The table lists 11 crystals that contain silicon. For each one it gives the maximum zone-centre phonon frequency without LO shift, formation energy, minimum optical phonon frequency and density. All values were calculated with SevenNet-l3i5+D3(BJ) in SevenNet.

| crystal | structure | max. phonon at Γ, no LO shift (cm⁻¹) | formation energy (eV/atom) | min. optical phonon at Γ (cm⁻¹) | density (g/cm³) |
|---|---|---|---|---|---|
| HfSiO4 | Cmmm | 821.66 | -3.01 | 151.93 | 7.3 |
| SnSiO4 | Cmmm | 822.49 | -2.12 | 135.65 | 5.8 |
| Hf2SiGeO8 | I-4 | 828.73 | -2.94 | 132.71 | 8.1 |
| ZrHfSi2N4O2 | P1 | 962.58 | -1.82 | 127.94 | 4.9 |
| Si4SnC5 | R3m | 909.76 | 0.00 | 97.39 | 4.2 |
| ZrSi4C5 | R3m | 873.55 | -0.13 | 59.53 | 3.8 |
| SiGeS4 | P-4m2 | 584.26 | -0.54 | 37.86 | 2.9 |
| ZrNb2Si3O12 | P1 | 1030.26 | -2.60 | 37.10 | 3.2 |
| TiSiO4 | F-43m | 1043.95 | -2.84 | -37.63 | 1.9 |
| HfSi2GeO8 | I-4m2 | 1068.31 | -2.56 | -109.55 | 5.9 |
| BaZrSi2O7 | Imma | 913.46 | -2.74 | -128.71 | 5.6 |

In most cases, the crystal with the higher minimum optical phonon frequency has the lower maximum zone-centre phonon frequency without LO shift. Not every crystal fits. Hf2SiGeO8 has a higher minimum optical phonon frequency than SiGeS4, 132.71 cm⁻¹ against 37.86 cm⁻¹. Yet its maximum zone-centre phonon frequency without LO shift is higher, 828.73 cm⁻¹ against 584.26 cm⁻¹. A further case involves ZrHfSi2N4O2 and ZrSi4C5. With a minimum optical phonon frequency of 127.94 cm⁻¹, ZrHfSi2N4O2 is ahead of ZrSi4C5, which has 59.53 cm⁻¹. But the maximum zone-centre phonon frequency without LO shift of ZrHfSi2N4O2 comes to 962.58 cm⁻¹, and that of ZrSi4C5 to 873.55 cm⁻¹. So the maximum zone-centre phonon frequency without LO shift of ZrHfSi2N4O2 is higher. At the top for maximum zone-centre phonon frequency without LO shift stands HfSi2GeO8, with 1068.31 cm⁻¹. At the bottom stands SiGeS4, with 584.26 cm⁻¹. The 8 crystals that contain oxygen have a mean maximum zone-centre phonon frequency without LO shift of 936.43 cm⁻¹. The others average 789.19 cm⁻¹.

Look for negative numbers among the phonon frequencies. Each one stands for an imaginary frequency. Its presence means this form of the crystal is not stable. Calculations like these cannot tell whether every one of these crystals can actually be made. Some exist only on paper.